The table below lists electron affinity, minimum direct gap and ionisation energy for 13 films with (110) faces that contain selenium, all calculated with PBE0@PBE in GPAW 26.7.0. Before these calculations, the crystal structures were relaxed with a different method, PBEsol.

| crystal | crystal structure | film | electron affinity (eV) | minimum direct gap (eV) | ionisation energy (eV) |
|---|---|---|---|---|---|
| Zn2TeSe(110) | – | 8 Å, Te at the surface | 2.697 | 3.3 | 5.972 |
| Pb3SeS2(110) | I4/mmm | 11.9 Å | 2.822 | 2.2 | 4.990 |
| Pb3Te2Se(110) | I4/mmm | 12.7 Å | 3.115 | 2.0 | 5.062 |
| ZnSe(110) | zinc blende | 12.0 Å | 3.284 | 3.5 | 6.747 |
| Pb3TeSe2(110) | I4/mmm | 9.3 Å | 3.284 | 1.7 | 4.948 |
| In2Se3(110) | Imm2 | 3.9 Å | 3.388 | 3.4 | 6.671 |
| MgCdSe2(110) | I-42d | 8.5 Å | 3.414 | 3.6 | 7.037 |
| ZnSe2(110) | Pa-3 | 4.4 Å | 3.558 | 2.9 | 6.266 |
| Pb2SeS(110) | P2/m | 11.0 Å | 3.643 | 1.9 | 5.510 |
| GaAgSe2(110) | I-42d | 8.4 Å | 3.669 | 3.1 | 6.761 |
| CdSe(110) | zinc blende | 8.6 Å | 3.746 | 2.9 | 6.643 |
| Cd2As2SeO6(110) | – | 11 Å, Se at the surface | 3.943 | 3.6 | 7.503 |
| Zn2SeO(110) | – | 8 Å, O at the surface | 4.320 | 2.2 | 6.528 |

As a rule, crystals with a higher ionisation energy here also have a larger minimum direct gap, though not every pair follows it. Look at CdSe(110) and Zn2TeSe(110) to see that the rule is not strict: CdSe(110) has a higher ionisation energy (6.643 eV against 5.972 eV), but a smaller minimum direct gap (2.9 eV against 3.3 eV). The 4 crystals that contain lead have a mean minimum direct gap of 1.9 eV, and the others one of 3.2 eV.